## Computed distance to the site's neighbours and change in volume per atom for arsenic-doped crystals

Below are the distance to the site's neighbours and change in volume per atom of 10 arsenic-doped crystals. All values come from calculations with PBE+D3(BJ) in VASP 6.6.1.

```json
[
  {"crystal": "BiSb3Te3Se3", "crystal structure": "Cm", "defect": "As-doped, cell of 30 atoms", "mean distance to neighbours (Å)": 2.9524, "change in volume (%)": -1.1},
  {"crystal": "BiSCl", "crystal structure": "Pnma", "defect": "As-doped, cell of 24 atoms", "mean distance to neighbours (Å)": 2.8131, "change in volume (%)": 0.6},
  {"crystal": "BiSbTe3", "crystal structure": "R-3m", "defect": "As-doped, cell of 30 atoms", "mean distance to neighbours (Å)": 2.7787, "change in volume (%)": -2.0},
  {"crystal": "SnSeS", "crystal structure": "P3m1", "defect": "As-doped, cell of 24 atoms", "mean distance to neighbours (Å)": 2.7222, "change in volume (%)": -0.4},
  {"crystal": "ZrHfSe2S2", "crystal structure": "P3m1", "defect": "As-doped, +1% biaxial strain in the (0001) plane, cell of 24 atoms", "mean distance to neighbours (Å)": 2.6576, "change in volume (%)": -0.7},
  {"crystal": "Ta2W2Te3Se5", "crystal structure": "P3m1", "defect": "As-doped, cell of 36 atoms", "mean distance to neighbours (Å)": 2.5884, "change in volume (%)": -0.2},
  {"crystal": "HfTiS4", "crystal structure": "P-3m1", "defect": "As-doped, cell of 24 atoms", "mean distance to neighbours (Å)": 2.5731, "change in volume (%)": -0.8},
  {"crystal": "WSeS", "crystal structure": "P3m1", "defect": "As-doped, cell of 36 atoms", "mean distance to neighbours (Å)": 2.5464, "change in volume (%)": -0.1},
  {"crystal": "Mo4Te3Se5", "crystal structure": "P3m1", "defect": "As-doped, cell of 36 atoms", "mean distance to neighbours (Å)": 2.5286, "change in volume (%)": -0.8},
  {"crystal": "Ga2TeSe", "crystal structure": "P6_3mc", "defect": "As-doped, cell of 32 atoms", "mean distance to neighbours (Å)": 2.4613, "change in volume (%)": -1.2}
]
```

The distance to the site's neighbours gives no clear indication of the change in volume per atom here. On average, the change in volume per atom is -0.3 % for the 5 crystals that contain sulfur and -1.1 % for the rest.